Calculated volumes per atom of crystals that contain iron

The volumes per atom in this table rest on calculations with PBEsol in VASP and cover 9 crystals that contain iron. The formula of each crystal fixes its mean atomic mass, so this column is not a calculated result.

\begin{tabular}{lrrr}
\hline
crystal & structure & mean atomic mass (u) & volume per atom (Å³) \\
\hline
Ti4FeCoO8 & F-43m & 31.0 & 10.5 \\
Mn3Fe13 & P4/mmm & 55.7 & 10.8 \\
YFe2B2 & I4/mmm & 44.4 & 11.8 \\
PrFeNi4 & P-6m2 & 71.9 & 13.2 \\
Ga3Fe & P4\_2/mnm & 66.3 & 15.4 \\
Fe2Te3S & Pm & 87.8 & 18.6 \\
FeBi & Cmcm & 132.4 & 19.3 \\
CaFe2Sb2 & I4/mmm & 79.1 & 20.1 \\
FeBiSe3 & R3m & 100.3 & 23.3 \\
\hline
\end{tabular}

FeBiSe3 shows the largest volume per atom in the table, at 23.3 Å³, while Ti4FeCoO8 shows the smallest volume per atom, at 10.5 Å³. The table shows a tendency for the mean atomic mass to be higher when the volume per atom is larger. One exception involves YFe2B2 and Mn3Fe13. The volume per atom of YFe2B2 (11.8 Å³) exceeds that of Mn3Fe13 (10.8 Å³), while its mean atomic mass (44.4 u) is lower than that of Mn3Fe13 (55.7 u).